# Crystals of space group R3m, computed band gaps

For 14 crystals of space group R3m, band gaps were calculated with rev-vdW-DF2, using Quantum ESPRESSO. The results are tabulated below. The crystal structures used here had been relaxed with PBE+D3(BJ). The mean atomic mass column comes from the chemical formula, not from the calculations.

| crystal | band gap (eV) | mean atomic mass (u) |
|---|---|---|
| WSeS | 0.802 | 98.3 |
| MoS2 | 0.722 | 53.4 |
| MoSeS | 0.641 | 69.0 |
| WMoSe2S2 | 0.576 | 83.6 |
| ScSb3Te2Se4 | 0.466 | 98.1 |
| Bi2Sb2Te3S3 | 0.418 | 114.0 |
| Bi2Te2Se | 0.351 | 150.4 |
| In2SeS | 0.343 | 85.2 |
| InSe | 0.174 | 96.9 |
| SnSeS | 0.000 | 76.6 |
| GePbAs2 | 0.000 | 107.4 |
| ReMoSe2S2 | 0.000 | 84.0 |
| TiGePTe2 | 0.000 | 81.3 |
| MoSnSe2S2 | 0.000 | 72.8 |

No clear link between band gap and mean atomic mass appears in these data.